The table lists the work function and density of states near the Fermi level of 9 films with (100) faces, calculated with PBEsol in VASP 6.6.1.

```json
[
  {"crystal": "NdMn2Si2(100)", "crystal structure": "I4/mmm", "film": "3.9 Å", "work function (eV)": 3.883, "DOS within 0.2 eV of the Fermi level (states/eV per atom)": 1.52},
  {"crystal": "Ni4PdSi2Ge(100)", "crystal structure": "–", "film": "9 Å, Pd at the surface", "work function (eV)": 4.875, "DOS within 0.2 eV of the Fermi level (states/eV per atom)": 0.50},
  {"crystal": "CoAgSn2(100)", "crystal structure": "Pmn2_1", "film": "5.8 Å", "work function (eV)": 4.255, "DOS within 0.2 eV of the Fermi level (states/eV per atom)": 0.85},
  {"crystal": "NiB(100)", "crystal structure": "Cmcm", "film": "8.7 Å", "work function (eV)": 5.037, "DOS within 0.2 eV of the Fermi level (states/eV per atom)": 0.40},
  {"crystal": "Al4CuRh(100)", "crystal structure": "I422", "film": "6.0 Å", "work function (eV)": 4.351, "DOS within 0.2 eV of the Fermi level (states/eV per atom)": 0.63},
  {"crystal": "NiCuAgSn(100)", "crystal structure": "Pmn2_1", "film": "8.7 Å", "work function (eV)": 4.628, "DOS within 0.2 eV of the Fermi level (states/eV per atom)": 0.47},
  {"crystal": "Ta2WMo2(100)", "crystal structure": "C2/m", "film": "13.0 Å", "work function (eV)": 4.066, "DOS within 0.2 eV of the Fermi level (states/eV per atom)": 0.70},
  {"crystal": "LaMg4ScZn4(100)", "crystal structure": "–", "film": "9 Å, Sc at the surface", "work function (eV)": 3.615, "DOS within 0.2 eV of the Fermi level (states/eV per atom)": 0.72},
  {"crystal": "CaLi2(100)", "crystal structure": "I4/mmm", "film": "17.1 Å", "work function (eV)": 2.923, "DOS within 0.2 eV of the Fermi level (states/eV per atom)": 0.83}
]
```

Where the work function is larger, the density of states near the Fermi level is mostly lower. NdMn2Si2(100) and CaLi2(100) run against this: NdMn2Si2(100) has the larger work function (3.883 eV against 2.923 eV), yet its density of states near the Fermi level is higher, 1.52 states/eV per atom against 0.83 states/eV per atom. Similarly, CoAgSn2(100) has a larger work function than LaMg4ScZn4(100), at 4.255 eV compared with 3.615 eV, while its density of states near the Fermi level is higher, at 0.85 states/eV per atom compared with 0.72 states/eV per atom. Averaged over the 3 crystals that contain nickel, the density of states near the Fermi level is 0.46 states/eV per atom. The remaining crystals average 0.88 states/eV per atom. Of all the entries, NdMn2Si2(100) has the highest density of states near the Fermi level, at 1.52 states/eV per atom. The lowest density of states near the Fermi level, 0.40 states/eV per atom, is found for NiB(100).